Lattice parameter a and band gap in crystals of space group P-31m, calculated values

The table holds 10 crystals of space group P-31m. It lists their lattice parameter a and band gap. VASP was used to compute these with r2SCAN+D3(BJ). The mean atomic mass is not a calculated result. It follows from the formula.

```
crystal   mean atomic mass (u)  a (Å)  band gap (eV)
CaAs2O6                     32   4.84            4.5
CaSb2O6                     42   5.25            3.6
Ti2SnS6                     45   6.08            0.3
MgCd2Cl6                    51   6.52            4.4
TiSn2S6                     53   6.24            0.3
Zr2HfS6                     61   6.33            1.2
ZrHf2S6                     71   6.30            1.3
SrBi2S6                     78   6.65            0.2
Pt2SnS6                     78   6.18            1.5
InGeTe3                    114   7.14            0.8
```

The lattice parameter a ranges from 4.84 Å to 7.14 Å. The low end is CaAs2O6. The high end is InGeTe3. Crystals with a larger lattice parameter a mostly have a higher mean atomic mass as well. This is a tendency, not a strict rule. An exception: MgCd2Cl6 has a lattice parameter a of 6.52 Å, above the 6.18 Å of Pt2SnS6. Its mean atomic mass, 51 u, is lower than the 78 u of Pt2SnS6.